**Point defects in crystals that contain tellurium: maximum shift of a host atom and density of states near the Fermi level**

The numbers below are calculated, not measured. They give maximum shift of a host atom and density of states near the Fermi level for 14 point defects in crystals that contain tellurium, from rev-vdW-DF2 runs in VASP 6.6.1.

| crystal | crystal structure | defect | max. shift of a host atom (Å) | DOS within 0.4 eV of the Fermi level (states/eV per atom) |
|---|---|---|---|---|
| NbWTe2Se2 | P3m1 | Se-on-W antisite, cell of 24 atoms | 0.248 | 0.627 |
| TaMoTe4 | P-6m2 | Te vacancy (next to 3 Mo), cell of 23 atoms | 0.088 | 0.590 |
| CrTe2 | P-3m1 | Te vacancy, cell of 26 atoms | 0.178 | 0.572 |
| NiPtTe2 | R3m | Te vacancy (next to 3 Ni), +1.5% biaxial strain in the (0001) plane, cell of 27 atoms | 0.583 | 0.544 |
| HfNbTe4 | P-6m2 | Te-on-Nb antisite, cell of 24 atoms | 0.327 | 0.537 |
| NbWTe4 | P-6m2 | Nb-on-Te antisite (next to 3 W), cell of 24 atoms | 0.183 | 0.529 |
| PdPtTe2 | R3m | Pt-on-Te antisite (next to 3 Pd), cell of 28 atoms | 0.322 | 0.513 |
| ZrWTe3Se | P3m1 | Te vacancy (site 3 of 3), cell of 23 atoms | 0.190 | 0.512 |
| PtTe | R-3m | O interstitial, cell of 29 atoms | 0.356 | 0.447 |
| TiMoTe4 | P-6m2 | Ti vacancy, cell of 23 atoms | 0.033 | 0.385 |
| GaGe2SbTe5 | P3m1 | Ga-on-Ge antisite (site 1 of 2), cell of 36 atoms | 0.041 | 0.371 |
| Hf4TeSe7 | P3m1 | Hf vacancy (site 4 of 4), cell of 35 atoms | 0.209 | 0.351 |
| Sc2GaAuTe5 | P3m1 | Te vacancy (site 3 of 5), cell of 35 atoms | 0.147 | 0.343 |
| HfMoTeSe3 | P3m1 | O interstitial, cell of 25 atoms | 0.484 | 0.258 |

Density of states near the Fermi level and maximum shift of a host atom don't seem related here. Neither one tells you much about the other. The Te vacancy in NiPtTe2 and the Te-on-Nb antisite in HfNbTe4 are close in density of states near the Fermi level (0.544 states/eV per atom, 0.537 states/eV per atom) but not in maximum shift of a host atom (0.583 Å, 0.327 Å).